Let us work through a set of 7 crystals that contain bismuth. Their effective electron mass and band gap were calculated with GPAW 26.7.0 at the r2SCAN level and are listed below. The mean atomic mass is not a result of the calculations. It follows directly from the chemical formula.

| crystal | structure | electron mass (mₑ) | band gap (eV) | mean atomic mass (u) |
|---|---|---|---|---|
| NaBiF6 | R-3 | 1.22 | 3.999 | 43.2 |
| Ba2BiSbO6 | Fm-3m | 0.33 | 2.191 | 70.1 |
| CsBiSe2 | R-3m | 0.20 | 1.319 | 125.0 |
| In2BiSe4 | P4/nnc | 0.32 | 1.953 | 107.8 |
| LiBiSe2 | R-3m | 0.21 | 1.373 | 93.5 |
| BiCl3 | P6_3/m | 0.78 | 3.434 | 78.8 |
| Li6BiSb | R-3m | 0.33 | 0.892 | 46.5 |

The largest band gap in the table belongs to NaBiF6 (3.999 eV). The smallest belongs to Li6BiSb (0.892 eV). Comparing the columns, crystals with a larger band gap mostly have a larger effective electron mass as well. A departure from this is found for LiBiSe2 and Li6BiSb. Although the band gap of LiBiSe2 is larger (1.373 eV versus 0.892 eV), its effective electron mass is smaller (0.21 mₑ versus 0.33 mₑ). Splitting the table helps here. The 3 crystals that contain selenium average 1.548 eV in band gap, while the rest average 2.629 eV.